The table lists band gaps for 7 crystals of space group R-3m, calculated with r2SCAN in VASP. Only the mean atomic mass is not computed here. It is derived from the formula.

```
crystal  mean atomic mass (u)  band gap (eV)
Na2ICl                   52.1           3.88
K2ICl                    60.1           4.38
Sr2SeO                   67.6           2.35
Rb2ICl                   83.3           4.34
Y                        88.9           0.00
TlBr2                   121.4           0.00
PtRh                    149.0           0.00
```

Crystals with a higher mean atomic mass mostly have a smaller band gap. K2ICl and Na2ICl run against this: K2ICl has the higher mean atomic mass (60.1 u against 52.1 u), yet its band gap is larger, 4.38 eV against 3.88 eV. Going down the group in Na2ICl 3.88 eV, K2ICl 4.38 eV, Rb2ICl 4.34 eV, the band gap does not move in one direction throughout. Averaged over the 3 crystals that contain chlorine, the band gap is 4.20 eV, against 0.59 eV for the remaining ones.